Table of electron affinity, ionisation energy and surface energy for films that contain carbon

For 16 films that contain carbon I computed the electron affinity, ionisation energy and surface energy with r2SCAN. The calculations were carried out in the unnamed plane-wave code, and the table summarizes the results.

```
crystal	crystal structure	film	electron affinity (eV)	ionisation energy (eV)	surface energy (J/m²)
HfSi4C5(100)	I-4	14.1 Å	5.07	5.20	3.8
SiC2(11-20)	P3m1	4.4 Å	4.93	4.96	2.2
TiSiC2(11-20)	P3m1	6.4 Å	3.34	4.41	2.1
Si4GeC(110)	P-1	9.2 Å	4.87	4.94	2.1
YCN(010)	C2/m	9.3 Å	2.36	2.89	1.3
Ga2CO(11-20)	R3m	6.6 Å	4.98	5.29	1.3
Si2Ge3C(100)	Imm2	9.1 Å	4.84	5.00	1.2
Hf2CN4(10-11)	P-3m1	14.2 Å	2.76	5.75	1.0
MgCN2(11-20)	P6_3/mmc	8.1 Å	1.70	5.34	0.9
GeSn3C2(11-20)	P3m1	3.8 Å	4.10	4.92	0.7
KSrCO3F(11-20)	P-6m2	7.8 Å	1.46	5.67	0.5
RbSrCO3F(11-20)	P-6m2	7.9 Å	1.31	5.49	0.5
K2PtC2(11-20)	P-3m1	10.2 Å	1.44	2.21	0.4
ZnCN2(110)	I-42d	9.3 Å	2.74	6.34	0.4
KCSN(010)	Pbcm	13.1 Å	1.56	6.20	0.2
CO2(100)	P4_12_12	4.0 Å	2.94	8.32	-0.8
```

Of the crystals in the table, HfSi4C5(100) has the highest surface energy, 3.8 J/m², and CO2(100) has the lowest, -0.8 J/m². On the whole, the surface energy rises with the electron affinity: where the electron affinity is larger, the surface energy is mostly higher too. I find a departure from this tendency in GeSn3C2(11-20) and YCN(010). The electron affinity is 4.10 eV for GeSn3C2(11-20) and 2.36 eV for YCN(010), so it is larger for GeSn3C2(11-20), yet the surface energy of GeSn3C2(11-20), 0.7 J/m², is lower than the 1.3 J/m² of YCN(010). With electron affinities of 5.07 eV and 4.98 eV, HfSi4C5(100) and Ga2CO(11-20) are almost alike in this respect. Their surface energies, however, are distinctly different: 3.8 J/m² and 1.3 J/m².